Band gap, density and mean nearest-neighbour distance of crystals of space group Pmma

The table lists the band gap, density and mean nearest-neighbour distance of 11 crystals of space group Pmma. The values were calculated with r2SCAN+rVV10 in VASP 6.6.1. The column for mean atomic mass is taken from the formula of each crystal. It is not a calculated result.

```
crystal    band gap (eV)  density (g/cm³)  mean atomic mass (u)  mean nearest-neighbour distance (Å)
AlBN2              2.823             2.36                 16.45                                 1.54
GaBN2              2.601             3.87                 27.14                                 1.54
LaHfNO2            1.668             8.68                 72.68                                 2.15
WMoSe4             0.999             7.95                 99.28                                 2.53
ScBN2              0.620             3.47                 20.95                                 1.61
SnPbO2             0.553             7.92                 89.48                                 2.23
SiGe               0.550             3.93                 50.36                                 2.38
ReSnS4             0.000             5.92                 72.19                                 2.31
Te                 0.000             6.58                127.60                                 3.08
Se                 0.000             5.51                 78.97                                 2.62
Li2BiSbS4          0.000             4.78                 59.11                                 2.67
```

Most crystals with a larger mean nearest-neighbour distance show a smaller band gap. WMoSe4 goes against this tendency when set beside SnPbO2. Its mean nearest-neighbour distance is larger (2.53 Å against 2.23 Å). Its band gap is larger (0.999 eV against 0.553 eV).